**Values of band gap, electron affinity and ionisation energy for films with (001) faces**

This table contains calculated band gap, electron affinity and ionisation energy for 9 films with (001) faces. Method: PBE. Code: SIESTA.

<table>
<tr><th>crystal</th><th>crystal structure</th><th>film</th><th>band gap (eV)</th><th>electron affinity (eV)</th><th>ionisation energy (eV)</th></tr>
<tr><td>CaS(001)</td><td>rock salt</td><td>8.5 Å</td><td>2.57</td><td>2.10</td><td>4.66</td></tr>
<tr><td>Si3Ge(001)</td><td>Cmcm</td><td>3.9 Å, H-capped</td><td>2.19</td><td>2.89</td><td>5.08</td></tr>
<tr><td>Ge(001)</td><td>P4_32_12</td><td>7.2 Å, H-capped</td><td>1.54</td><td>3.61</td><td>5.14</td></tr>
<tr><td>CsI(001)</td><td>rock salt</td><td>7.8 Å</td><td>4.32</td><td>0.88</td><td>5.20</td></tr>
<tr><td>LaInO3(001)</td><td>Pnma</td><td>8.7 Å</td><td>1.91</td><td>3.37</td><td>5.28</td></tr>
<tr><td>ZrO2(001)</td><td>I4_1/amd</td><td>10.8 Å</td><td>2.99</td><td>2.58</td><td>5.58</td></tr>
<tr><td>Na4SnS4(001)</td><td>P-42_1c</td><td>7.0 Å</td><td>2.13</td><td>3.59</td><td>5.72</td></tr>
<tr><td>TiS2(001)</td><td>Fd-3m</td><td>4.8 Å</td><td>0.70</td><td>5.14</td><td>5.83</td></tr>
<tr><td>SiO2(001)</td><td>rutile</td><td>16.2 Å</td><td>2.25</td><td>4.37</td><td>6.62</td></tr>
</table>

- Crystals with a higher ionisation energy tend to have a larger electron affinity.
- Counter to this, ZrO2(001) combines a higher ionisation energy than Ge(001) (5.58 eV against 5.14 eV) with a smaller electron affinity (2.58 eV against 3.61 eV).
- Pair with matching ionisation energy but differing electron affinity: Ge(001) (5.14 eV, 3.61 eV) and CsI(001) (5.20 eV, 0.88 eV).
- Of the crystals listed, SiO2(001) has the highest ionisation energy (6.62 eV) and CaS(001) the lowest (4.66 eV).
- Within the table, the 3 crystals that contain oxygen show a mean ionisation energy of 5.83 eV, compared with 5.27 eV for those that do not.